Formation energy and mean nearest-neighbour distance for crystals that contain silicon

The following values are calculated, not measured: formation energy and mean nearest-neighbour distance for 11 crystals that contain silicon, obtained with PET-OMat-S in UPET 0.3.1. The mean atomic mass follows from the formula alone and was not calculated.

```json
[
  {"crystal": "Si2Sn (P6/mmm)", "formation energy (eV/atom)": 0.410, "mean nearest-neighbour distance (Å)": 2.656, "mean atomic mass (u)": 58},
  {"crystal": "SiGe2Sn (R3m)", "formation energy (eV/atom)": 0.088, "mean nearest-neighbour distance (Å)": 2.487, "mean atomic mass (u)": 73},
  {"crystal": "W2Si (I4/mcm)", "formation energy (eV/atom)": -0.136, "mean nearest-neighbour distance (Å)": 2.531, "mean atomic mass (u)": 132},
  {"crystal": "ZrNb3Si4 (Pmmm)", "formation energy (eV/atom)": -0.368, "mean nearest-neighbour distance (Å)": 2.624, "mean atomic mass (u)": 60},
  {"crystal": "Zr2HfNbW4Si8 (Pm)", "formation energy (eV/atom)": -0.373, "mean nearest-neighbour distance (Å)": 2.552, "mean atomic mass (u)": 88},
  {"crystal": "CoRu2Si6 (Immm)", "formation energy (eV/atom)": -0.382, "mean nearest-neighbour distance (Å)": 2.330, "mean atomic mass (u)": 48},
  {"crystal": "HfMn3Fe3Si4Ge2 (P1)", "formation energy (eV/atom)": -0.424, "mean nearest-neighbour distance (Å)": 2.434, "mean atomic mass (u)": 59},
  {"crystal": "Co4NiSi10 (R-3m)", "formation energy (eV/atom)": -0.440, "mean nearest-neighbour distance (Å)": 2.307, "mean atomic mass (u)": 38},
  {"crystal": "TiNb2Si6 (C222)", "formation energy (eV/atom)": -0.539, "mean nearest-neighbour distance (Å)": 2.573, "mean atomic mass (u)": 45},
  {"crystal": "Hf3Si2GeN8 (Pm)", "formation energy (eV/atom)": -1.081, "mean nearest-neighbour distance (Å)": 1.851, "mean atomic mass (u)": 55},
  {"crystal": "Hf3Si3N8 (Imm2)", "formation energy (eV/atom)": -1.123, "mean nearest-neighbour distance (Å)": 1.880, "mean atomic mass (u)": 52}
]
```

Crystals with a higher formation energy tend to have a larger mean nearest-neighbour distance as well, although the trend is not strict. One departure from the trend: SiGe2Sn has a higher formation energy than TiNb2Si6 (0.088 eV/atom versus -0.539 eV/atom), while its mean nearest-neighbour distance is smaller (2.487 Å versus 2.573 Å). The mean nearest-neighbour distance ranges from 1.851 Å for Hf3Si2GeN8 to 2.656 Å for Si2Sn.